### Ionisation energy, electron affinity and band gap for single layers

Below are the ionisation energy, electron affinity and band gap of 7 single layers. All values were calculated at the r2SCAN+rVV10 level with the unnamed plane-wave code. Before these calculations, the structures were relaxed with a different method, PBE+D3(BJ).

| crystal | ionisation energy (eV) | electron affinity (eV) | band gap (eV) |
|---|---|---|---|
| VClO | 5.628 | 5.5 | 0.166 |
| TaNbWS6 | 6.010 | 5.8 | 0.205 |
| Re3Se4Cl | 6.610 | 5.3 | 1.318 |
| HfPt2S6 | 6.363 | 4.9 | 1.497 |
| InSe | 6.313 | 4.3 | 2.043 |
| Ga3SeS2 | 6.369 | 3.7 | 2.672 |
| CaCdI4 | 6.869 | 4.0 | 2.892 |

The ionisation energy ranges from 5.628 eV for VClO to 6.869 eV for CaCdI4. Crystals with a higher ionisation energy tend to have a larger band gap as well, although the trend is not strict. An exception is Re3Se4Cl: its ionisation energy (6.610 eV) is higher than that of InSe (6.313 eV), yet its band gap (1.318 eV) is smaller than that of InSe (2.043 eV). Although the ionisation energy is almost identical for HfPt2S6 (6.363 eV) and Ga3SeS2 (6.369 eV), the band gap differs markedly: 1.497 eV against 2.672 eV.